Calculated energy above the bulk, electron affinity, ionisation energy and minimum direct gap of sheets that contain arsenic

We calculate the energy above the bulk, electron affinity, ionisation energy and minimum direct gap of 6 sheets that contain arsenic with rev-vdW-DF2, using Quantum ESPRESSO, and collect the results in the table below.

```
crystal                form  energy above the bulk (J/m²)  electron affinity (eV)  ionisation energy (eV)  minimum direct gap (eV)
BAs                4 layers                          0.32                     5.1                   5.151                      0.6
SnAsSe3            2 layers                          0.25                     4.9                   5.356                      0.6
As2Se3             2 layers                          0.41                     4.7                   5.381                      0.8
Ti2Tl2AsPSe10  single layer                          0.28                     4.9                   5.886                      1.1
AsN                2 layers                          0.37                     3.6                   5.098                      1.7
As3H5O10           2 layers                          0.60                     4.4                   7.617                      3.2
```

Averaging over the 3 crystals that contain selenium, we obtain a minimum direct gap of 0.8 eV. The remaining crystals average 1.8 eV. The electron affinity and the minimum direct gap tend to run in opposite directions: where the electron affinity is larger, the minimum direct gap is usually smaller. Ti2Tl2AsPSe10 departs from this tendency. Its electron affinity is larger than that of As2Se3 (4.9 eV against 4.7 eV), but its minimum direct gap is larger (1.1 eV against 0.8 eV).